### Calculated Poisson's ratio, Young's modulus, Debye temperature and longitudinal speed of sound for crystals of space group Pmma

The following data cover 10 crystals of space group Pmma. For each, the table gives the Poisson's ratio, Young's modulus, Debye temperature and longitudinal speed of sound, calculated with PBEsol in the unnamed code.

\begin{tabular}{lrrrr}
\hline
crystal & Poisson's ratio & Young's modulus (GPa) & elastic Debye temperature (K) & longitudinal speed of sound (km/s) \\
\hline
ZrTaV4 & 0.437 & 65.60 & 222.03 & 4.87 \\
TaNbPd2 & 0.388 & 146.56 & 273.49 & 4.80 \\
RuW & 0.358 & 278.16 & 344.46 & 5.33 \\
AlCuPd2 & 0.338 & 174.72 & 371.05 & 5.33 \\
Li2ZnAl & 0.167 & 98.41 & 500.80 & 5.92 \\
TaNbC2 & 0.293 & 405.95 & 557.84 & 6.90 \\
TaNbN2 & 0.240 & 550.16 & 649.27 & 7.35 \\
VWB4 & 0.251 & 478.53 & 740.30 & 7.83 \\
TaVB4 & 0.200 & 551.62 & 814.55 & 8.23 \\
VCrB4 & 0.196 & 511.11 & 1057.82 & 10.27 \\
\hline
\end{tabular}

Broadly, the Poisson's ratio moves against the Debye temperature: a higher Debye temperature mostly goes with a lower Poisson's ratio. VWB4 and Li2ZnAl show an exception. The Debye temperature is higher for VWB4 (740.30 K, against 500.80 K for Li2ZnAl), yet the Poisson's ratio of VWB4 is higher: 0.251 against 0.167. Among these crystals the Poisson's ratio is highest for ZrTaV4 and lowest for Li2ZnAl, with values of 0.437 and 0.167.